Calculations with r2SCAN+rVV10 in VASP 6.6.1 gave the volume per atom and density of 16 crystals that contain carbon, which are listed in the table. No calculation was needed for the mean atomic mass, which followed from the formula.

| crystal | volume per atom (Å³) | mean atomic mass (u) | density (g/cm³) |
|---|---|---|---|
| MgBeC4 (Cmmm) | 11.165 | 13.56 | 2.02 |
| HCCl2 (P2_1/c) | 16.745 | 20.98 | 2.08 |
| CaC2 (P-1) | 15.809 | 21.37 | 2.24 |
| Si7C9 (Pmm2) | 13.241 | 19.04 | 2.39 |
| TiSiC2 (P3m1) | 11.625 | 24.99 | 3.57 |
| SiC (rock salt) | 8.135 | 20.05 | 4.09 |
| Ti3C2 (R-3m) | 12.016 | 33.52 | 4.63 |
| SiGe8C7 (P3m1) | 13.636 | 43.33 | 5.28 |
| GeSiC2 (P4/mmm) | 9.281 | 31.18 | 5.58 |
| Zn2C (antifluorite) | 11.379 | 47.59 | 6.95 |
| Fe8CN (Fm-3m) | 10.978 | 47.28 | 7.15 |
| GePb2C2 (R3m) | 18.788 | 102.21 | 9.03 |
| HfMo5CN5 (P3m1) | 10.304 | 61.69 | 9.94 |
| ZrTaCN (R3m) | 11.634 | 74.55 | 10.64 |
| ZrHf2C2N (P3m1) | 12.295 | 81.04 | 10.95 |
| WMoC (Pca2_1) | 12.362 | 97.27 | 13.07 |

In this set, the volume per atom did not follow the mean atomic mass in any clear way.